## Crystals that contain chlorine: mean nearest-neighbour distance and density

Calculated values (r2SCAN, GPAW) of the mean nearest-neighbour distance and density are listed for 11 crystals that contain chlorine. The mean atomic mass is not a calculated result. It follows from the formula.

```
crystal	structure	mean nearest-neighbour distance (Å)	mean atomic mass (u)	density (g/cm³)
Rb3ScCl6	Fm-3m	2.822	51.41	2.533
CsRbPdCl6	F-43m	2.613	59.72	3.464
Cs2Cd2Br3Cl3	R-3m	2.911	83.67	4.418
ZnSnPbCl6	P312	2.572	67.11	4.187
Rb2InCuCl6	Fm-3m	2.719	56.20	3.631
Cs2LiLuCl6	Fm-3m	2.807	66.04	3.892
Rb2TiCl6	Fm-3m	2.613	47.94	2.893
CuCl	wurtzite	2.307	49.50	4.232
K2AgSbCl6	Fm-3m	2.856	52.05	2.924
Mg2PCl	P-6m2	2.588	28.76	2.113
Tl2PtCl6	Fm-3m	2.582	90.73	5.749
```

The largest mean nearest-neighbour distance belongs to Cs2Cd2Br3Cl3, at 2.911 Å. The smallest belongs to CuCl, at 2.307 Å. No clear link between mean nearest-neighbour distance and density is visible here. Mg2PCl and Tl2PtCl6 have nearly the same mean nearest-neighbour distance (2.588 Å and 2.582 Å) but clearly different densities: 2.113 g/cm³ and 5.749 g/cm³.